Crystals that contain bismuth: band gaps

For 11 crystals that contain bismuth, we calculate the band gaps with PBEsol+D3, running the calculations in PySCF 2.15.1, and collect the results in the table below. We take the structures as relaxed with PBE+D3(BJ) and do not relax them again. The mean atomic mass does not come from the calculations. It follows directly from the chemical formula.

| crystal | structure | mean atomic mass (u) | band gap (eV) |
|---|---|---|---|
| BiSb3Te6 | Pm | 134 | 0.000 |
| BiSbTe2Se | Cm | 133 | 0.000 |
| PrBiS2Cl2 | P4mm | 81 | 0.000 |
| PrBiSe2Cl2 | P4mm | 96 | 0.000 |
| BiSb3Te3Se3 | Cm | 119 | 0.157 |
| Bi3Te2Se | P3m1 | 160 | 0.195 |
| BiSb3Te2Se4 | Pm | 115 | 0.202 |
| BiSbI6 | R3 | 137 | 2.100 |
| BiI3 | C2/m | 147 | 2.130 |
| BiBr3 | C2/m | 112 | 2.647 |
| BiCl3 | C2/m | 79 | 2.972 |

- The band gap and the mean atomic mass show no clear relation in this table.
- In the series BiCl3 2.972 eV, BiBr3 2.647 eV, BiI3 2.130 eV, only one element changes, moving down a group of the periodic table, and the band gap falls at every step.
- Split the table in two: 5 crystals contain selenium and average a band gap of 0.111 eV, and the remaining ones average 1.641 eV.